# Table of minimum direct gaps for crystals that contain nitrogen

In this round I calculated minimum direct gaps for 10 crystals that contain nitrogen using VASP 6.6.1 with mBJ, and I list the values here. I did not relax the structures in this step. They come from an earlier relaxation with PBEsol. The mean atomic mass in the table is not a calculated result. It follows directly from the formula of each crystal.

\begin{tabular}{lrrr}
\hline
crystal & structure & minimum direct gap (eV) & mean atomic mass (u) \\
\hline
YGa2InN4 & P2/m & 1.49 & 50 \\
Hf3N4 & Fd-3m & 2.17 & 84 \\
Sc2GaIn2N5 & Imm2 & 2.26 & 46 \\
ScInN2 & C2/m & 2.41 & 47 \\
Mg2Ge2N3Cl3 & R3 & 3.00 & 34 \\
HfSi2N4 & P2\_1/m & 3.19 & 42 \\
BC2N & P222\_1 & 3.28 & 12 \\
Na2NbNO6 & R32 & 4.49 & 25 \\
Si3N4 & Fd-3m & 4.81 & 20 \\
SrSi6N8 & Imm2 & 4.81 & 25 \\
\hline
\end{tabular}

The 3 crystals that contain indium have a mean minimum direct gap of 2.05 eV, while the others average 3.68 eV. On the whole, a lower mean atomic mass is mostly found in the crystals whose minimum direct gap is larger. The trend does not hold for SrSi6N8 and BC2N. Although the minimum direct gap of SrSi6N8 is larger (4.81 eV compared with 3.28 eV), its mean atomic mass of 25 u is higher than the 12 u of BC2N.